Films that contain oxygen compared by surface energy and mean nearest-neighbour distance

For 9 films that contain oxygen, the surface energy and mean nearest-neighbour distance given here were computed with PET-OMAD-S, using UPET 0.3.1.

| crystal | crystal structure | film | surface energy (J/m²) | mean nearest-neighbour distance (Å) |
|---|---|---|---|---|
| NiO(110) | rock salt | 7.2 Å | 1.0 | 1.97 |
| MgZn2O3(11-20) | P3m1 | 8.0 Å | 1.2 | 1.92 |
| ZnO(10-10) | wurtzite | 11.2 Å | 1.0 | 1.92 |
| ScGaO3(11-20) | R3c | 10.3 Å | 1.3 | 1.91 |
| GeSnO4(100) | P-42_1m | 6.9 Å | 1.1 | 1.89 |
| LiNbO3(11-20) | R3c | 10.3 Å | 1.1 | 1.88 |
| TaVO5(100) | Pmn2_1 | 5.6 Å | 0.6 | 1.77 |
| MgV2O6(010) | C2/m | 5.2 Å | 0.4 | 1.72 |
| SiGeO4(001) | P2_1 | 21.1 Å | 1.6 | 1.65 |

Plotted against each other, the surface energy and the mean nearest-neighbour distance of these crystals scatter without a clear trend.